### Crystals with the rutile structure that contain oxygen: calculated lattice parameter c, band gap and volume per atom

The values of lattice parameter c, band gap and volume per atom below were calculated, not measured. They cover 9 crystals with the rutile structure that contain oxygen and were obtained with RPBE in VASP. The formula of each crystal fixes its mean atomic mass. The calculations play no part in it.

| crystal | c (Å) | band gap (eV) | volume per atom (Å³) | mean atomic mass (u) |
|---|---|---|---|---|
| SiO2 | 2.70 | 4.8 | 8.2 | 20.03 |
| GeO2 | 2.94 | 0.8 | 10.1 | 34.88 |
| VO2 | 2.87 | 0.0 | 10.3 | 27.65 |
| TiO2 | 2.98 | 1.8 | 10.9 | 26.62 |
| WO2 | 2.72 | 0.0 | 11.4 | 71.95 |
| TaO2 | 2.89 | 0.0 | 12.2 | 70.98 |
| MgO2 | 3.15 | 0.0 | 12.2 | 18.77 |
| NbO2 | 2.96 | 0.0 | 12.5 | 41.63 |
| SnO2 | 3.25 | 0.5 | 12.9 | 50.24 |

- Crystals with a larger lattice parameter c mostly have a larger volume per atom as well.
- One exception involves GeO2 and WO2. Of the two, GeO2 has the larger lattice parameter c, 2.94 Å to 2.72 Å. Its volume per atom, at 10.1 Å³, is smaller than the 11.4 Å³ of WO2.
- In the series SiO2 8.2 Å³, GeO2 10.1 Å³, SnO2 12.9 Å³, one element moves down a group. The volume per atom rises at each step.
- With a lattice parameter c of 2.94 Å, GeO2 nearly matches NbO2 at 2.96 Å. The volume per atom is 10.1 Å³ for GeO2 but 12.5 Å³ for NbO2.
- For the volume per atom, SiO2 marks the low end of the table and SnO2 the high end.

Calculations with RPBE usually underestimate band gaps compared with measurement.